This table gives calculated values of the minimum direct gaps for 11 crystals of space group Pm. The calculations were carried out with HSE06@PBE in GPAW. All structures had first been relaxed using r2SCAN, and these calculations start from the relaxed geometries. The mean atomic mass is not a result of the calculations. It follows directly from the chemical formula.

| crystal | mean atomic mass (u) | minimum direct gap (eV) |
|---|---|---|
| ZrSi3Ge2N8 | 31 | 3.825 |
| SiGe4SnN8 | 39 | 3.358 |
| Hf2WMoO10 | 57 | 2.819 |
| SiGe3Sn2N8 | 43 | 2.802 |
| Al2Ga3InN6 | 38 | 2.670 |
| AlIn3P4 | 62 | 1.897 |
| Si7PbC8 | 31 | 1.890 |
| AlIn3N4 | 53 | 1.343 |
| Cd6TeSe3S2 | 92 | 1.078 |
| Pb2TeSe | 155 | 0.835 |
| AlIn3As4 | 84 | 0.808 |

A higher mean atomic mass usually goes together with a smaller minimum direct gap in this table. Not every pair follows this rule. With 57 u against 31 u, Hf2WMoO10 has a higher mean atomic mass than Si7PbC8, but its minimum direct gap is larger: 2.819 eV compared with 1.890 eV. No simple trend appears in the series AlIn3N4 1.343 eV, AlIn3P4 1.897 eV, AlIn3As4 0.808 eV. A single element moves down its group, yet the minimum direct gap goes up at some steps and down at others.